**Table of longitudinal speed of sound, shear modulus and minimum optical phonon frequency: crystals of space group P3m1**

PET-OMat-S calculations in UPET 0.3.1 gave the longitudinal speed of sound, shear modulus and minimum optical phonon frequency listed here for 7 crystals of space group P3m1. Unlike the other columns, the mean atomic mass is fixed by the formula.

| crystal | longitudinal speed of sound (km/s) | shear modulus (GPa) | mean atomic mass (u) | min. optical phonon at Γ (cm⁻¹) |
|---|---|---|---|---|
| Ge2SnTe2Se | 3.01 | 17.2 | 99.69 | 43.3 |
| TiMoGe | 4.69 | 27.5 | 72.15 | 130.9 |
| Ti2Mo2CN3 | 8.52 | 170.7 | 42.71 | 107.7 |
| Cd4Hg2Se5S | 3.29 | 15.2 | 106.48 | 18.6 |
| GaCuAg | 3.72 | 20.6 | 80.38 | 59.5 |
| Cd6TeSe4S | 3.48 | 15.3 | 95.83 | 20.0 |
| AlNiCu | 5.53 | 52.1 | 49.74 | 109.1 |

Where the longitudinal speed of sound is higher, the mean atomic mass tends to be lower. Compare Cd4Hg2Se5S and Ge2SnTe2Se: the longitudinal speed of sound is 3.29 km/s against 3.01 km/s, so higher for Cd4Hg2Se5S, but the mean atomic mass of Cd4Hg2Se5S, 106.48 u, is higher than the 99.69 u of Ge2SnTe2Se. The longitudinal speed of sound is highest for Ti2Mo2CN3, at 8.52 km/s, and lowest for Ge2SnTe2Se, at 3.01 km/s. For the 3 crystals that contain selenium, the longitudinal speed of sound averages 3.26 km/s. For the others it averages 5.62 km/s.